The table below lists density, volume per atom and band gap for 17 crystals that contain sulfur, all calculated with r2SCAN+rVV10 in VASP 6.6.1.

```
crystal             density (g/cm³)  volume per atom (Å³)  band gap (eV)
CdHgSeS (Pmm2)                  6.5                 27.12            0.3
GeSb2Te2S2 (R3m)                5.6                 26.96            0.8
WMo3Te7S (Pm)                   7.7                 25.22            0.0
LaS (rock salt)                 5.6                 25.22            0.0
Ge4Sn4Se7S (P1)                 5.6                 25.18            1.1
BePbS2 (P3m1)                   5.2                 22.36            0.9
NbWTe2S2 (P-6m2)                7.5                 22.01            0.0
Mo4Te3Se3S2 (P3m1)              6.8                 21.73            0.0
NbSnS4 (P-6m2)                  4.4                 21.18            0.0
AlAgSb2S5 (P3m1)                4.8                 20.81            0.0
NbWSe3S (P3m1)                  7.3                 20.79            0.0
HfS2 (P2_1/m)                   6.8                 19.71            1.4
TiS2 (rutile)                   3.2                 19.45            0.0
Nb2WMoS8 (Pmm2)                 5.4                 18.58            0.0
PtS (P4_2/mmc)                 10.2                 18.50            0.7
PtReS4 (C2/m)                   7.7                 18.29            0.0
B2S3 (R-3c)                     2.2                 17.82            1.5
```

For B2S3 the volume per atom is 17.82 Å³, the smallest in the set, whereas CdHgSeS reaches 27.12 Å³, the largest. There's no obvious connection between density and volume per atom in these numbers. Recall that density is just mean atomic mass over volume per atom. In u and Å³, the factor 1.6605 turns this into g/cm³. Mean volume per atom: 23.98 Å³ for the 4 crystals that contain tellurium, 21.15 Å³ for all the others.